### Volume per atom and density of crystals of space group P3m1

Using PBEsol in GPAW, we calculated the volume per atom and density of 16 crystals of space group P3m1, and the results are listed below. Unlike the other columns, the mean atomic mass comes straight from the formula rather than from the calculations.

```
crystal      mean atomic mass (u)  volume per atom (Å³)  density (g/cm³)
MgSiBi2                    117.59                  33.2            5.880
Ga3InSb4                   101.38                  29.9            5.625
Cd4TeSe3                   101.77                  29.4            5.744
SiGe6Sn5                    88.12                  27.3            5.368
Si4Ge3Sn5                   76.98                  26.4            4.840
Zn6Te3Se2S                  80.42                  24.5            5.452
CaAlSiH                     24.04                  16.8            2.373
Re7W3                      185.50                  15.0           20.559
Si4GeSn2C5                  40.20                  13.7            4.884
AlInNi2Cu2                  64.38                  13.4            7.975
Hg2SiGeN4                   69.74                  13.0            8.892
Ta3Mo3Si2C4                 77.91                  12.2           10.631
Si7C5                       21.39                  11.7            3.034
TiVC                        36.94                  11.6            5.280
TaMoCO                      76.23                  10.7           11.824
GeC5                        22.11                   7.7            4.800
```

Of all entries, MgSiBi2 has the largest volume per atom at 33.2 Å³, and GeC5 has the smallest volume per atom at 7.7 Å³. Crystals with a higher mean atomic mass tend to have a larger volume per atom as well, though there are exceptions. Exceptions exist. Take Ta3Mo3Si2C4: its mean atomic mass, 77.91 u, is higher than that of CaAlSiH, 24.04 u. Yet its volume per atom, 12.2 Å³, is smaller than that of CaAlSiH, 16.8 Å³. A mean volume per atom of 11.3 Å³ applies to the 6 crystals that contain carbon, against 22.9 Å³ for all other entries.